# Volume per atom, formation energy and net spin moment per atom of crystals that contain chromium from calculation

Collected here are the volume per atom, formation energy and net spin moment per atom of 11 crystals that contain chromium. None of the values is taken from experiment, since each was obtained in a PBE+U calculation with VASP 6.6.1.

\begin{tabular}{lrrrr}
\hline
crystal & structure & volume per atom (Å³) & formation energy (eV/atom) & net moment per atom (μB) \\
\hline
CrPbF5 & P2\_1/c & 16.72 & -2.903 & 0.0 \\
Ba5V3Cr2O14 & P1 & 14.95 & -2.756 & 0.2 \\
Ca3ZnCrO6 & R-3c & 12.03 & -2.698 & 0.0 \\
Cr2Al2HgO7 & C2/c & 13.92 & -2.279 & 0.5 \\
V4Cr2O11 & C2/m & 11.67 & -2.218 & 0.6 \\
LiCr2Ga3O8 & R3m & 10.71 & -2.213 & 0.4 \\
KCr7O12 & R-3 & 10.32 & -2.105 & 0.9 \\
CrSbO3 & R3c & 12.85 & -1.955 & 0.6 \\
BaCr4Cu3O12 & R-3 & 10.46 & -1.830 & 0.2 \\
Cr4CdSb3O12 & Im-3 & 11.65 & -1.820 & 0.6 \\
Cr3AlAg4O8 & C2/m & 11.64 & -1.717 & 0.2 \\
\hline
\end{tabular}

The volume per atom spans a range from 10.32 Å³ for KCr7O12 up to 16.72 Å³ for CrPbF5. Crystals with a higher formation energy tend to have a smaller volume per atom, although the trend is not strict. An exception to the trend appears when Cr4CdSb3O12 is compared with KCr7O12. The formation energy of Cr4CdSb3O12, -1.820 eV/atom, is higher than that of KCr7O12, -2.105 eV/atom, and still its volume per atom is larger, 11.65 Å³ against 10.32 Å³. In the results for CrSbO3 and V4Cr2O11, the expected ordering is broken once more, as the volume per atom of CrSbO3, 12.85 Å³, is larger than the 11.67 Å³ of V4Cr2O11, even though CrSbO3 has the higher formation energy, with -1.955 eV/atom compared with -2.218 eV/atom. Whether every one of these crystals can be made is not something these calculations reveal, and some of them exist only on paper.